### Density and volume per atom of crystals that contain tin

The density and volume per atom listed here for 18 crystals that contain tin are calculated values. We obtained them with WC in SIESTA. The mean atomic mass is included for reference. It follows from the formula and involves no calculation of the crystal.

```
crystal,density (g/cm³),mean atomic mass (u),volume per atom (Å³)
ZnSnF6 (R-3),4.71,37,13.123
Li13Sn5 (P-3m1),3.54,38,17.818
Ca2NbSnO6 (I4/m),4.95,39,12.998
Si7Sn (R-3m),3.01,39,21.720
Si5Sn2C (Cmm2),3.94,49,20.520
Al3Sn (C2/m),4.23,50,19.601
ZnAg2SnS4 (Ama2),4.81,66,22.799
Zr2SnPb3O9 (Cmmm),8.33,71,14.181
Ge2Sn5C3 (P3m1),6.22,77,20.671
Ge5Sn (P3m1),5.24,80,25.443
Sn4PbS5 (I4/mmm),5.69,84,24.566
Sn5Se2S3 (R-3m),5.55,85,25.354
Zn2SiSnSb4 (I-4),5.36,96,29.626
SiSn3 (P-4m2),5.11,96,31.192
GeSn4Te3S2 (I4mm),5.89,99,28.018
Ba3SnO (Pm-3m),5.74,109,31.657
InNiAuSn (P3m1),10.55,122,19.253
Sn3PbTe4 (Pm-3m),6.93,134,32.148
```

Across the table, a larger volume per atom tends to go with a higher mean atomic mass. Compare Ge5Sn with InNiAuSn. Although Ge5Sn has the larger volume per atom (25.443 Å³, against 19.253 Å³), its mean atomic mass of 80 u is lower than the 122 u of InNiAuSn. Sn3PbTe4 has the largest volume per atom in the table, at 32.148 Å³. The smallest volume per atom belongs to Ca2NbSnO6, at 12.998 Å³. A nearly equal volume per atom does not mean a similar mean atomic mass. Al3Sn has 19.601 Å³ and 50 u, InNiAuSn has 19.253 Å³ and 122 u.

These results do not establish that every crystal in the set can be made, and some of them exist only on paper.